Computed density, lattice parameter a and band gap for crystals with the cubic perovskite structure that contain oxygen

We calculate density, lattice parameter a and band gap for 12 crystals with the cubic perovskite structure that contain oxygen with optB86b-vdW, running VASP, and list the results below. The column of mean atomic mass comes from the chemical formula alone.

| crystal | mean atomic mass (u) | density (g/cm³) | a (Å) | band gap (eV) |
|---|---|---|---|---|
| SrNbO3 | 46 | 5.64 | 4.068 | 0.000 |
| KWO3 | 54 | 7.34 | 3.943 | 0.000 |
| AlInO3 | 38 | 6.25 | 3.695 | 0.000 |
| SrGeO3 | 42 | 6.07 | 3.847 | 0.000 |
| RbWO3 | 63 | 8.33 | 3.984 | 0.000 |
| SrSnO3 | 51 | 6.20 | 4.083 | 1.237 |
| BaTiO3 | 47 | 6.01 | 4.008 | 1.712 |
| SrTiO3 | 37 | 5.07 | 3.917 | 1.812 |
| YAlO3 | 33 | 5.41 | 3.691 | 2.883 |
| SrZrO3 | 45 | 5.27 | 4.151 | 3.356 |
| LaAlO3 | 43 | 6.52 | 3.790 | 3.558 |
| SrHfO3 | 63 | 7.49 | 4.114 | 3.776 |

We follow one element down its group while the rest stays fixed: SrTiO3 1.812 eV, SrZrO3 3.356 eV, SrHfO3 3.776 eV. The band gap grows at every step. For this set, knowing the lattice parameter a tells us little about the band gap. AlInO3 and YAlO3 have nearly the same lattice parameter a (3.695 Å and 3.691 Å), but their band gap differs clearly: 0.000 eV against 2.883 eV.